With LDA in PySCF, we calculate the band gap, ionisation energy and electron affinity of 9 films with (110) faces and list them below. All structures here are relaxed beforehand with PBE.

```
crystal	crystal structure	film	band gap (eV)	ionisation energy (eV)	electron affinity (eV)
AlP(110)	zinc blende	11.7 Å	1.24	6.066	4.8
BP(110)	zinc blende	8.0 Å	0.51	5.856	5.3
AlSb(110)	zinc blende	8.8 Å	0.79	5.054	4.3
InP(110)	zinc blende	10.5 Å	0.90	5.448	4.5
CaSe(110)	rock salt	4.2 Å	2.44	5.137	2.7
Ga5As3P2(110)	–	10 Å, P at the surface	0.81	5.254	4.4
SnSeS(110)	Imma	8.1 Å	0.50	5.981	5.5
CdTe(110)	zinc blende	11.7 Å	1.21	5.431	4.2
BAs(110)	zinc blende	20.4 Å	0.36	5.234	4.9
```

Where the ionisation energy is higher, the electron affinity tends to be larger too. AlP(110) and BP(110) break the tendency. The ionisation energy is higher for AlP(110) (6.066 eV, against 5.856 eV), while the electron affinity is smaller for AlP(110) (4.8 eV, against 5.3 eV). The trend fails for InP(110) and BAs(110) too. Here InP(110) carries the higher ionisation energy (5.448 eV against 5.234 eV), while the electron affinity of InP(110), 4.5 eV, is smaller than the 4.9 eV of BAs(110). We find the highest ionisation energy for AlP(110), at 6.066 eV, and the lowest ionisation energy for AlSb(110), at 5.054 eV.